Calculations with WC, run in GPAW, provide the minimum direct gaps of the 9 crystals that contain magnesium in the table below. The crystal structures come from an earlier relaxation with PBEsol. The mean atomic mass in the table follows from the formula rather than from the calculations.

| crystal | structure | minimum direct gap (eV) | mean atomic mass (u) |
|---|---|---|---|
| MgCdHgTe3 | P3m1 | 0.3 | 120.0 |
| MgZnCd2O4 | Pm | 0.5 | 47.3 |
| MgCdHgS3 | P3m1 | 0.7 | 72.2 |
| MgAg6Cl8 | Fm-3m | 1.0 | 63.7 |
| MgPbTeSe | P3m1 | 1.3 | 109.5 |
| MgZn2Se3 | P3m1 | 1.4 | 65.3 |
| MgCd2S3 | P3m1 | 1.5 | 57.6 |
| CaMg2N2 | P-3m1 | 2.1 | 23.3 |
| MgNb2O6 | C2/m | 3.9 | 34.0 |

When we move to crystals whose minimum direct gap is larger, the mean atomic mass mostly becomes lower. MgPbTeSe runs against this tendency: its minimum direct gap is larger than that of MgZnCd2O4 (1.3 eV against 0.5 eV), yet its mean atomic mass is higher (109.5 u against 47.3 u). Of all entries, MgNb2O6 has the largest minimum direct gap, at 3.9 eV, and MgCdHgTe3 the smallest minimum direct gap, at 0.3 eV. Crystals that contain cadmium, 4 in this table, reach a mean minimum direct gap of 0.8 eV, while the others average 1.9 eV.